### Calculated volume per atom and density for crystals of space group P4/mmm

VASP was used to calculate the volume per atom and density of 9 crystals of space group P4/mmm with PBE, and the results were entered in the table. Mean atomic masses were taken from the composition given by each formula and were not part of the calculated results.

| crystal | volume per atom (Å³) | mean atomic mass (u) | density (g/cm³) |
|---|---|---|---|
| PbAs | 26.1 | 141.06 | 9.0 |
| PtBr2 | 24.6 | 118.30 | 8.0 |
| TbIr2P | 19.9 | 143.59 | 12.0 |
| ZrNbGe2 | 19.3 | 82.35 | 7.1 |
| PrMgH | 17.8 | 55.41 | 5.2 |
| LaTl3H6 | 17.1 | 75.81 | 7.3 |
| TaW5 | 16.4 | 183.36 | 18.5 |
| KMgF3 | 13.2 | 24.08 | 3.0 |
| Al4Ni3Pd | 12.8 | 48.80 | 6.4 |

TaW5 showed the highest density in the table (18.5 g/cm³), while the lowest density, 3.0 g/cm³, was found for KMgF3. The table showed a tendency for crystals of higher density to have a higher mean atomic mass. The tendency did not hold for LaTl3H6 and ZrNbGe2. With a higher density (7.3 g/cm³ against 7.1 g/cm³), LaTl3H6 nevertheless had the lower mean atomic mass of the two (75.81 u against 82.35 u). The lower density of ZrNbGe2 compared with LaTl3H6 came from the larger volume per atom of ZrNbGe2, 19.3 Å³ against 17.1 Å³. This outweighed its heavier atoms.